Calculations with PBEsol in VASP 6.6.1 supply the refractive index at 193 nm, refractive index at 589 nm, Grüneisen parameter and extinction coefficient at 589 nm of the 6 crystals of two elements shown below.

```
crystal  structure  refractive index at 193 nm  refractive index at 589 nm  Grüneisen parameter at 300 K  extinction coefficient at 589 nm
CaF2      fluorite                        1.70                        1.54                         1.786                               0.0
MgSe     rock salt                        2.37                        2.92                         1.708                               0.0
Ga2S3           Cc                        2.38                        2.92                         0.567                               0.1
In2S3           Cc                        1.97                        2.97                         0.347                               0.2
InTe     rock salt                        1.20                        4.75                         2.059                               2.9
AgPt        P4/mmm                        1.34                        1.99                         2.568                               3.9
```

The largest Grüneisen parameter in the table belongs to AgPt (2.568). The smallest is that of In2S3 (0.347). Crystals with a higher refractive index at 193 nm tend, on the whole, to have a smaller Grüneisen parameter. Compare MgSe and In2S3: the refractive index at 193 nm is higher for MgSe (2.37 against 1.97), whereas the Grüneisen parameter of MgSe is larger (1.708 against 0.347). This does not follow the tendency. The Grüneisen parameter of MgSe is 1.708, that of Ga2S3 is 0.567, even though the two crystals hardly differ in refractive index at 193 nm (2.37 and 2.38).